Table of density of states near the Fermi level and maximum atomic spin moment, crystals that contain manganese

For 11 crystals that contain manganese, density of states near the Fermi level and maximum atomic spin moment were computed. The method was PBE, and the program was SIESTA. The table shows the results. Before these calculations, the structures had been relaxed with PBEsol.

| crystal | structure | DOS within 0.2 eV of the Fermi level (states/eV per atom) | max. spin moment of an atom (μB) |
|---|---|---|---|
| Mn2Cu3 | C2/m | 0.7 | 3.245 |
| CaLaMn2O6 | Fm-3m | 0.1 | 3.034 |
| Cs2NaMnF6 | Fm-3m | 0.5 | 3.655 |
| YMnS3 | cubic perovskite | 0.3 | 3.270 |
| MnCoNi5Au | Pmmm | 1.1 | 3.025 |
| MnSi | P2_13 | 0.6 | 1.026 |
| LaMn2Si2 | I4/mmm | 0.6 | 1.849 |
| MnO2 | rutile | 0.2 | 2.455 |
| Mn3Co3Sn2 | P-4m2 | 1.0 | 3.114 |
| CaMnBi2 | P4/nmm | 0.6 | 3.835 |
| Mn6AlNiC2 | P4/mmm | 0.9 | 2.468 |

The maximum atomic spin moment is largest for CaMnBi2 (3.835 μB) and smallest for MnSi (1.026 μB). In this table, the maximum atomic spin moment does not follow the density of states near the Fermi level in any clear way.